Mean nearest-neighbour distance, electron affinity and ionisation energy computed for a set of films with (11-20) faces

For 7 films with (11-20) faces, the mean nearest-neighbour distance, electron affinity and ionisation energy were calculated with PBEsol in VASP 6.6.1 and are given in the table.

| crystal | crystal structure | film | mean nearest-neighbour distance (Å) | electron affinity (eV) | ionisation energy (eV) |
|---|---|---|---|---|---|
| HgSe(11-20) | wurtzite | 8.7 Å | 2.5908 | 4.681 | 5.4 |
| Mg2ZnS3(11-20) | P-3m1 | 5.4 Å | 2.4657 | 4.389 | 4.6 |
| InAs(11-20) | wurtzite | 12.9 Å | 2.6169 | 4.274 | 5.0 |
| LiGaS2(11-20) | – | 8 Å, S at the surface | 2.2297 | 3.992 | 6.1 |
| Zn3SeS2(11-20) | R3m | 3.9 Å | 2.2632 | 3.188 | 6.1 |
| ScInSO(11-20) | – | 7 Å, O at the surface | 2.1750 | 3.177 | 4.5 |
| NaMoO2(11-20) | R-3m | 5.7 Å | 2.0492 | 2.007 | 2.1 |

InAs(11-20) has the largest mean nearest-neighbour distance in the set, 2.6169 Å, while NaMoO2(11-20) has the smallest mean nearest-neighbour distance, 2.0492 Å. Most crystals with a larger electron affinity also show a larger mean nearest-neighbour distance. HgSe(11-20) and InAs(11-20) are one exception to this tendency: HgSe(11-20) has the larger electron affinity (4.681 eV against 4.274 eV), yet its mean nearest-neighbour distance is smaller (2.5908 Å against 2.6169 Å).